# Table of band gaps for crystals that contain aluminium

Calculated with B3PW91 in PySCF 2.15.1, the band gaps of 17 crystals that contain aluminium are set out below. All crystal structures were relaxed beforehand with PBE. Unlike the other values, the mean atomic mass is fixed by the formula and was not calculated.

| crystal | mean atomic mass (u) | band gap (eV) |
|---|---|---|
| AlN (wurtzite) | 20.5 | 5.906 |
| AlN (zinc blende) | 20.5 | 5.025 |
| AlP (zinc blende) | 29.0 | 2.865 |
| GaAlP2 (P-4m2) | 39.7 | 2.831 |
| Al2AsP (P3m1) | 40.0 | 2.829 |
| AlInP2 (P-4m2) | 50.9 | 2.792 |
| AlCuSeS (Cc) | 50.4 | 2.597 |
| Al2AsP (P-4m2) | 40.0 | 2.548 |
| Al2CuAgSe2S2 (P1) | 55.9 | 2.526 |
| Al3SbAs2 (P3m1) | 58.8 | 1.740 |
| Al4SbAsP2 (P-42m) | 45.8 | 1.697 |
| Al2SbP (P-4m2) | 51.7 | 1.673 |
| AlInAs2 (P-4m2) | 72.9 | 1.526 |
| Al3P2N (P3m1) | 26.2 | 1.311 |
| AlGa2InAs4 (Pm) | 72.6 | 1.096 |
| Al2GaSb2As (P3m1) | 73.7 | 1.066 |
| GaAlSb2 (P3m1) | 85.1 | 0.945 |

The largest band gap in the table belongs to AlN (wurtzite), at 5.906 eV, and the smallest to GaAlSb2, at 0.945 eV. Crystals with a larger band gap tend to have a lower mean atomic mass.

The tendency does not hold for AlInP2 and Al3P2N. Here the crystal with the larger band gap, AlInP2 (2.792 eV against 1.311 eV), has the higher mean atomic mass (50.9 u against 26.2 u). Averaged over the 3 crystals that contain nitrogen, the band gap is 4.081 eV. For the others the mean is 2.052 eV.